# Crystals that contain tantalum: effective hole mass and volume per atom

Using SIESTA and the revPBE method, we computed the effective hole mass and volume per atom for 7 crystals that contain tantalum, and the table gathers them in one place. The mean atomic mass in the table is not a result of the calculations. It follows directly from the chemical formula.

```
crystal           hole mass (mₑ)  volume per atom (Å³)  mean atomic mass (u)
LiTaO3 (R-3)                 1.9                  11.9                    47
LuTa2AlO8 (P2)               1.9                  11.8                    58
LuYTa2O8 (P2)                2.8                  12.7                    63
TaTl3Se4 (I-43m)             1.1                  34.2                   139
TaGaC2 (P6_3mc)              3.5                  14.1                    69
Li2TaNbO6 (R3)               2.0                  11.2                    38
RbLiTa2O6 (Amm2)             1.6                  13.3                    55
```

Crystals with a larger volume per atom tend to have a higher mean atomic mass as well. The tendency does not hold everywhere. Compared with LuTa2AlO8, LiTaO3 has a larger volume per atom (11.9 Å³ against 11.8 Å³) but a lower mean atomic mass (47 u against 58 u). The volume per atom ranges from 11.2 Å³ for Li2TaNbO6 up to 34.2 Å³ for TaTl3Se4.

Calculations of this kind do not show whether all of these crystals can actually be made, and some of them exist only on paper.